Net spin moment per atom and density of states near the Fermi level of crystals that contain iron

The table below covers 15 crystals that contain iron. The net spin moment per atom and density of states near the Fermi level in it were calculated with LDA, using Quantum ESPRESSO. Before these calculations, the crystal structures had already been relaxed with PBEsol.

```
crystal,structure,net moment per atom (μB),DOS within 0.2 eV of the Fermi level (states/eV per atom)
Fe6CoNi,P4/mmm,2.2,0.9
GaFe2Au,Heusler,1.1,1.0
FeCoPt,P3m1,1.5,1.2
FeCo,R-3m,1.8,1.5
KFeF3,cubic perovskite,0.8,0.7
FeCoPd,P3m1,1.5,1.2
Fe2CoNi,R-3m,1.7,1.4
FeCoNiPt,Pmmm,1.4,0.8
MnFeCo,P3m1,0.0,1.4
Fe4Co,I4/mmm,2.3,0.7
FeCo2Pd,P4/mmm,1.6,0.9
FeCoNi,P3m1,1.5,1.3
Li2FeCoO4,P2/m,0.1,0.5
Sc2MnFeSi2,P-4m2,0.5,1.0
Fe2CoNi,P4/mmm,1.8,1.1
```

For density of states near the Fermi level, the two ends are FeCo at 1.5 states/eV per atom and Li2FeCoO4 at 0.5 states/eV per atom. So here the density of states near the Fermi level doesn't follow the net spin moment per atom in any obvious way.

So a word of caution: whether every crystal here can be made is not something these calculations show, and a few are known only on paper.